Computed values of distance to the site's neighbours and change in volume per atom, arsenic-doped crystals that contain tellurium

We ran PET-OMAD-S calculations in UPET for 16 arsenic-doped crystals that contain tellurium. The table gives the resulting distance to the site's neighbours and change in volume per atom for each of them.

| crystal | crystal structure | defect | mean distance to neighbours (Å) | change in volume (%) |
|---|---|---|---|---|
| Sn3Te2S | P-3m1 | As-doped, cell of 24 atoms | 2.940 | -2.2 |
| RhTe2 | Pa-3 | As-doped, cell of 24 atoms | 2.614 | -1.5 |
| ReMoTe2S2 | Imm2 | As-doped, cell of 24 atoms | 2.629 | -0.8 |
| NbAu3Te4 | P-43m | As-doped, cell of 32 atoms | 2.514 | -1.0 |
| Li2Cu2TeSe | P4mm | As-doped, cell of 24 atoms | 2.587 | -2.9 |
| Cd3Te2Se | C2 | As-doped, cell of 24 atoms | 2.600 | -0.3 |
| Zn2TeSe | P-4m2 | As-doped, cell of 32 atoms | 2.389 | 0.0 |
| Sb4Te5Se | P1 | As-doped, cell of 40 atoms | 2.751 | -1.0 |
| PtTe2 | CdI2 type | As-doped, cell of 27 atoms | 2.562 | -1.4 |
| Mg2Zn3Te5 | R3m | As-doped, cell of 40 atoms | 2.511 | -1.1 |
| Pb2TeSe | R-3m | As-doped, cell of 28 atoms | 2.977 | -0.5 |
| BeTe | wurtzite | As-doped, cell of 36 atoms | 2.215 | -1.4 |
| Re3MoTe4S4 | R3m | As-doped, cell of 24 atoms | 2.622 | -1.1 |
| Cd4TeSe2S | Pm | As-doped, cell of 32 atoms | 2.557 | -1.3 |
| Ge2SnTe2Se | P3m1 | As-doped, cell of 24 atoms | 2.828 | -1.5 |
| CdCu2GeTe4 | I-42m | As-doped, cell of 32 atoms | 2.424 | -1.7 |

For these crystals, the distance to the site's neighbours and the change in volume per atom appear to be unrelated.